## Results for crystals that contain hafnium: density, minimum direct gap and minimum optical phonon frequency

We report the calculated density, minimum direct gap and minimum optical phonon frequency of 6 crystals that contain hafnium. All values come from LDA runs in GPAW.

```
crystal          density (g/cm³)  minimum direct gap (eV)  min. optical phonon at Γ (cm⁻¹)
HfO2 (rutile)               9.57                    3.844                             96.1
ZrHfO4 (P-4m2)              8.69                    4.344                            117.0
HfO2 (I4_1/amd)             8.58                    4.579                            117.3
HfHg2Se4 (I-4)              7.94                    1.404                             29.0
HfGeO4 (I-4m2)              7.25                    3.499                            149.7
HfS2 (P4_2/nmc)             6.97                    0.484                            -63.5
```

HfO2 (rutile) has the highest density in the table at 9.57 g/cm³, while HfS2 has the lowest at 6.97 g/cm³. In most cases, the density is higher where the minimum direct gap is larger. The trend does not hold for HfO2 (I4_1/amd) and HfO2 (rutile). Although the minimum direct gap of HfO2 (I4_1/amd) is larger (4.579 eV versus 3.844 eV), its density, 8.58 g/cm³, is lower than that of HfO2 (rutile), 9.57 g/cm³. Where the tabulated phonon frequency is negative, it stands for an imaginary frequency. This signals that the structure cannot remain stable in this form.